The table lists 9 crystals of space group P2_1 that contain germanium with their lattice parameter c, formation energy and density, calculated with SevenNet-0 in SevenNet 0.13.0.

```
crystal,c (Å),formation energy (eV/atom),density (g/cm³)
PdRuGe2,4.98,-0.392,9.61
SiGeN2O,5.43,-1.139,3.64
TiGeN2O,5.74,-1.238,3.47
CoNiSiGe,4.54,-0.384,7.68
Mg2SiGeN4,6.56,-0.919,3.73
Mn2SiGe,4.65,-0.304,7.05
Ni2SiGe,4.58,-0.322,7.46
Fe2SiGe,4.57,-0.353,7.45
GeSnO4,5.41,-1.494,3.64
```

Among these crystals, CoNiSiGe has the smallest lattice parameter c, 4.54 Å, while that of Mg2SiGeN4 is largest, 6.56 Å. Crystals with a higher density mostly have a smaller lattice parameter c.

PdRuGe2 and Fe2SiGe go against this tendency: PdRuGe2 has the higher density (9.61 g/cm³ against 7.45 g/cm³), yet its lattice parameter c, 4.98 Å, is larger than that of Fe2SiGe, 4.57 Å. The 3 crystals that contain nitrogen have a mean lattice parameter c of 5.91 Å, the others one of 4.79 Å.